Calculations with r2SCAN+D3(BJ) in VASP gave the energy above the bulk, layer spacing and density of states near the Fermi level listed here. The table holds 6 sheets that contain tantalum.

```
crystal        form  energy above the bulk (J/m²)  layer spacing (Å)  DOS within 0.2 eV of the Fermi level (states/eV per atom)
TaMoSe4    2 layers                           0.5              6.398                                                       0.52
TaMoSe2S2  3 layers                           0.5              6.289                                                       0.47
TaSeS      4 layers                           0.5              6.294                                                       0.76
Ta2PdSe6   2 layers                           0.4              6.233                                                       0.13
HfTaTe2S2  2 layers                           0.4              6.525                                                       0.48
ZrHfTaS6   2 layers                           0.4              5.901                                                       0.32
```

The layer spacing ranges from 5.901 Å for ZrHfTaS6 to 6.525 Å for HfTaTe2S2. Crystals with a larger layer spacing mostly have a higher density of states near the Fermi level as well. The tendency does not hold for HfTaTe2S2 and TaSeS. The layer spacing is 6.525 Å for HfTaTe2S2 and 6.294 Å for TaSeS. The density of states near the Fermi level is 0.48 states/eV per atom for HfTaTe2S2 and 0.76 states/eV per atom for TaSeS, so lower for HfTaTe2S2. TaMoSe2S2 and TaSeS have nearly the same layer spacing: 6.289 Å and 6.294 Å. Their density of states near the Fermi level differs clearly: 0.47 states/eV per atom against 0.76 states/eV per atom.